Distance to the site's neighbours and substitution energy computed for indium-doped crystals that contain oxygen

The distance to the site's neighbours and substitution energy given here for 8 indium-doped crystals that contain oxygen are results of r2SCAN+rVV10 calculations carried out with the unnamed code.

| crystal | crystal structure | defect | mean distance to neighbours (Å) | substitution energy (eV) |
|---|---|---|---|---|
| MoO3 | P2_1/m | In-doped, cell of 32 atoms | 2.0910 | 7.368 |
| Mg2SiO4 | spinel | In-doped, cell of 56 atoms | 2.2521 | 6.227 |
| MgGa2O4 | Imma | In-doped, cell of 56 atoms | 2.0349 | 1.058 |
| BaLa2PdO5 | P4/mbm | In-doped, cell of 36 atoms | 2.0431 | 0.905 |
| ZnH2O2 | – | In-doped, sheet, cell of 45 atoms | 2.1570 | 0.810 |
| SnO | P4/nmm | In-doped, cell of 32 atoms | 2.3163 | 0.092 |
| Bi2SeO2 | I4/mmm | In-doped, cell of 25 atoms | 2.2562 | -0.336 |
| BiVO4 | I4_1/a | In-doped, cell of 24 atoms | 2.3259 | -0.490 |

Among the crystals listed, the substitution energy is highest for In-doped MoO3 at 7.368 eV and lowest for In-doped BiVO4 at -0.490 eV. A tendency is seen for the substitution energy to be lower in crystals whose distance to the site's neighbours is larger.

An exception is In-doped MoO3: its distance to the site's neighbours is larger than that of In-doped MgGa2O4 (2.0910 Å against 2.0349 Å), yet its substitution energy is higher (7.368 eV against 1.058 eV). In addition, In-doped Mg2SiO4 deviates from the tendency when compared with In-doped BaLa2PdO5. Its distance to the site's neighbours is larger (2.2521 Å compared with 2.0431 Å), whereas its substitution energy is higher than that of In-doped BaLa2PdO5 (6.227 eV compared with 0.905 eV). A similar distance to the site's neighbours does not imply a similar substitution energy: In-doped Mg2SiO4 and In-doped Bi2SeO2 have 2.2521 Å and 2.2562 Å but 6.227 eV and -0.336 eV.

All defects are taken as neutral. Their energies are given for atoms exchanged with the pure elements.